Table of band gaps for crystals that contain antimony

The table covers 10 crystals that contain antimony. Their band gaps were obtained from calculations with G0W0@PBE in VASP 6.6.1. Before these calculations, all structures were relaxed with PBE+D3(BJ). Mean atomic masses are taken from the chemical formula, not calculated.

| crystal | structure | band gap (eV) | mean atomic mass (u) |
|---|---|---|---|
| SbBr3 | R-3 | 3.4 | 90 |
| BiSbI3Cl3 | P3 | 3.2 | 102 |
| BiSbS2I2 | Pmn2_1 | 2.2 | 108 |
| BiSbSe2Br2 | P2_1/m | 1.9 | 108 |
| BiSbSe2I2 | P2_1/m | 1.9 | 124 |
| KNbSb2O6 | P4mm | 1.5 | 47 |
| Sb3AsSe3 | R3m | 1.3 | 97 |
| CuSbPCl | P3m1 | 0.6 | 63 |
| SbAsTeSe2 | R3m | 0.5 | 96 |
| Sb2TeSe2 | R-3m | 0.3 | 106 |

Of all entries, the band gap is largest for SbBr3, at 3.4 eV, and smallest for Sb2TeSe2, at 0.3 eV. The mean atomic mass does not follow the band gap in any clear way. Averaged over the 3 crystals that contain iodine, the band gap is 2.4 eV, against 1.4 eV for the rest.